Densities of states near the Fermi level for a set of crystals of four elements

Calculations with WC in FLEUR MaX-R8.1 gave the densities of states near the Fermi level of 13 crystals of four elements, which are collected in this table. Before these calculations, all structures had been relaxed with PBE. The mean atomic mass was taken from the formula and was not calculated. Not all of the crystals here are known to be makeable. Calculations of this kind did not decide this, and some exist only on paper.

| crystal | structure | mean atomic mass (u) | DOS within 0.2 eV of the Fermi level (states/eV per atom) |
|---|---|---|---|
| La2Pd3IrSn4 | P4mm | 126 | 0.62 |
| TaFeNiPt | P4mm | 123 | 0.96 |
| Pt2Ir2Si3Ge | Pm | 116 | 0.15 |
| InBiTeO2 | I4mm | 97 | 0.20 |
| MgZn4GaOs2 | R-3m | 92 | 0.40 |
| NbW2Si5Ge | Cm | 75 | 0.27 |
| Nb2BiAsS4 | P-3m1 | 75 | 0.29 |
| ZrHfCN | R3m | 74 | 0.25 |
| CoPb2TeO6 | Fm-3m | 70 | 0.65 |
| ZrNbPb2O6 | P4/mmm | 69 | 0.37 |
| Hf2Ti2NbC5 | R3m | 61 | 0.23 |
| ZrVMo2Si4 | Pmm2 | 56 | 0.59 |
| Ti3V3Si2Ge | P-62m | 47 | 1.07 |

No crystal in the table had a density of states near the Fermi level above that of Ti3V3Si2Ge, which was 1.07 states/eV per atom, or below that of Pt2Ir2Si3Ge, which was 0.15 states/eV per atom. The density of states near the Fermi level and the mean atomic mass appeared unrelated across the table.